What follows is a table of 8 point defects in crystals that contain titanium. The maximum shift of a host atom and defect formation energy in it were calculated at the r2SCAN level with VASP.

```
crystal     crystal structure                                       defect  max. shift of a host atom (Å)  defect formation energy (eV)
TiTaPb2O6              P4/mmm                 Pb vacancy, cell of 29 atoms                          0.240                         -1.52
ZrTiN2                   R-3m          Zr-on-Ti antisite, cell of 28 atoms                          0.053                          0.09
BaTiO3                   Amm2                 Ba vacancy, cell of 29 atoms                          0.098                          9.96
TiO2                 I4_1/amd                 Ti vacancy, cell of 29 atoms                          0.478                          6.53
Mg4HfTiO8              P222_1    O vacancy (site 1 of 4), cell of 27 atoms                          0.108                          7.16
ZrTi2Pb3O9                 Pm   Pb vacancy (6-fold site), cell of 29 atoms                          0.676                          4.20
Hf2TiC3                 P-3m1   C vacancy (next to 6 Hf), cell of 23 atoms                          0.067                          1.79
HfTiSi4                  F222  Si vacancy (14-fold site), cell of 35 atoms                          0.350                          2.14
```

There is no clear trend linking defect formation energy and maximum shift of a host atom among the entries here. Of all the entries, the Zr-on-Ti antisite in ZrTiN2 has the smallest maximum shift of a host atom (0.053 Å), while the Pb vacancy in ZrTi2Pb3O9 has the largest (0.676 Å).

These are neutral defects, with energies given for exchange of atoms with the pure elements.